Computed change in volume per atom and distance to the site's neighbours of selected zinc-doped crystals

Unnamed-code calculations at the PBEsol level gave the change in volume per atom and distance to the site's neighbours of 10 zinc-doped crystals shown in the table.

```
crystal   crystal structure                      defect  change in volume (%)  mean distance to neighbours (Å)
LiIn3            Cu3Au type  Zn-doped, cell of 32 atoms                 -1.92                           3.0772
Sc9Al3O2              P-3m1  Zn-doped, cell of 28 atoms                 -0.42                           3.0741
InSn              CsCl type  Zn-doped, cell of 32 atoms                 -0.90                           2.9888
Li7Mg                 P-6m2  Zn-doped, cell of 48 atoms                 -2.10                           2.9151
Mn4Al11                 P-1  Zn-doped, cell of 30 atoms                  0.02                           2.6995
InAs               wurtzite  Zn-doped, cell of 48 atoms                 -1.34                           2.4614
AlGa8Ni6                R-3  Zn-doped, cell of 30 atoms                 -0.07                           2.4317
Ca2Ga2O5               Ima2  Zn-doped, cell of 36 atoms                  0.44                           2.0557
SrTiO3     cubic perovskite  Zn-doped, cell of 40 atoms                  0.50                           2.0017
Ga3AlN4                  Cm  Zn-doped, cell of 32 atoms                  0.20                           1.9935
```

The change in volume per atom is largest for Zn-doped SrTiO3 (0.50 %) and smallest for Zn-doped Li7Mg (-2.10 %). There is a tendency for the distance to the site's neighbours to be smaller in crystals whose change in volume per atom is larger. This does not hold for Zn-doped Sc9Al3O2 and Zn-doped Li7Mg: Zn-doped Sc9Al3O2 has the larger change in volume per atom of the two, -0.42 % compared with -2.10 %, while its distance to the site's neighbours of 3.0741 Å is larger than the 2.9151 Å of Zn-doped Li7Mg. Separating the 3 crystals that contain indium from the others gives mean changes in volume per atom of -1.39 % and -0.20 %, respectively.